This table holds change in volume per atom and distance to the site's neighbours for 8 point defects in crystals that contain silicon. The values come from AM05 calculations run in VASP 6.6.1.

| crystal | crystal structure | defect | change in volume (%) | mean distance to neighbours (Å) |
|---|---|---|---|---|
| SiGe | Cm | Mg-doped, cell of 32 atoms | 0.540 | 2.59 |
| WSi2 | P6_222 | 16.7% Sn | 7.678 | 2.71 |
| CoSi2 | fluorite | Zn-doped, cell of 24 atoms | 2.382 | 2.44 |
| PdPtRu2Si4 | Pm | 25% Zn | 3.758 | 2.62 |
| PdRuSi4 | R-3m | 25% As | 4.016 | 2.73 |
| Si3Ge | R3m | 8.33% Ga, +1% biaxial strain in the (0001) plane | 0.346 | 2.39 |
| Si4Ge7Sn | P3m1 | As-doped, cell of 36 atoms | 1.086 | 2.53 |
| ZrNi2Si2 | I4/mmm | 25% Ga | 2.086 | 2.32 |

The change in volume per atom and the distance to the site's neighbours tend to rise together: a larger change in volume per atom usually comes with a larger distance to the site's neighbours. The tendency does not hold for Zn-doped CoSi2 and Mg-doped SiGe. The change in volume per atom of Zn-doped CoSi2 is larger, at 2.382 % against 0.540 %, but its distance to the site's neighbours is smaller: 2.44 Å against 2.59 Å. No crystal here exceeds the distance to the site's neighbours of PdRuSi4 with 25% As, which is 2.73 Å, and none falls below that of ZrNi2Si2 with 25% Ga, which is 2.32 Å.